Calculated mean nearest-neighbour distance, density and minimum direct gap for crystals that contain sulfur

The mean nearest-neighbour distance, density and minimum direct gap in this table come from r2SCAN calculations in VASP 6.6.1 and cover 11 crystals that contain sulfur.

```json
[
  {"crystal": "MgCd4S5 (I-4)", "mean nearest-neighbour distance (Å)": 2.50, "density (g/cm³)": 4.23, "minimum direct gap (eV)": 2.0},
  {"crystal": "Mg4Te3S (Cm)", "mean nearest-neighbour distance (Å)": 2.63, "density (g/cm³)": 3.48, "minimum direct gap (eV)": 2.5},
  {"crystal": "Na3AsS4 (I-43m)", "mean nearest-neighbour distance (Å)": 2.44, "density (g/cm³)": 2.61, "minimum direct gap (eV)": 2.0},
  {"crystal": "Ba3WS6 (Fm-3m)", "mean nearest-neighbour distance (Å)": 2.69, "density (g/cm³)": 4.51, "minimum direct gap (eV)": 0.4},
  {"crystal": "Cd4Te2SeS (Cm)", "mean nearest-neighbour distance (Å)": 2.66, "density (g/cm³)": 5.46, "minimum direct gap (eV)": 0.9},
  {"crystal": "Ge5Te4S (Cm)", "mean nearest-neighbour distance (Å)": 2.70, "density (g/cm³)": 5.64, "minimum direct gap (eV)": 0.8},
  {"crystal": "CdHgS2 (Pmn2_1)", "mean nearest-neighbour distance (Å)": 2.55, "density (g/cm³)": 6.06, "minimum direct gap (eV)": 0.6},
  {"crystal": "Li4SiGeS6 (P1)", "mean nearest-neighbour distance (Å)": 2.22, "density (g/cm³)": 2.24, "minimum direct gap (eV)": 3.1},
  {"crystal": "K2LiVS4 (Fddd)", "mean nearest-neighbour distance (Å)": 2.47, "density (g/cm³)": 2.12, "minimum direct gap (eV)": 1.8},
  {"crystal": "Cd6Te5S (P-4m2)", "mean nearest-neighbour distance (Å)": 2.77, "density (g/cm³)": 5.57, "minimum direct gap (eV)": 1.1},
  {"crystal": "Zn5TeSe2S2 (I-4m2)", "mean nearest-neighbour distance (Å)": 2.42, "density (g/cm³)": 5.00, "minimum direct gap (eV)": 1.7}
]
```

Minimum direct gap ranges from 0.4 eV for Ba3WS6 up to 3.1 eV for Li4SiGeS6. Crystals with a higher density mostly have a smaller minimum direct gap, though not in every case. One exception is Mg4Te3S: its density is higher than that of K2LiVS4 (3.48 g/cm³ against 2.12 g/cm³), yet its minimum direct gap is larger (2.5 eV against 1.8 eV). I also found Cd6Te5S and Ba3WS6 going against it. With 5.57 g/cm³ against 4.51 g/cm³, Cd6Te5S has a higher density than Ba3WS6, while its minimum direct gap of 1.1 eV is larger than that of Ba3WS6, which is 0.4 eV.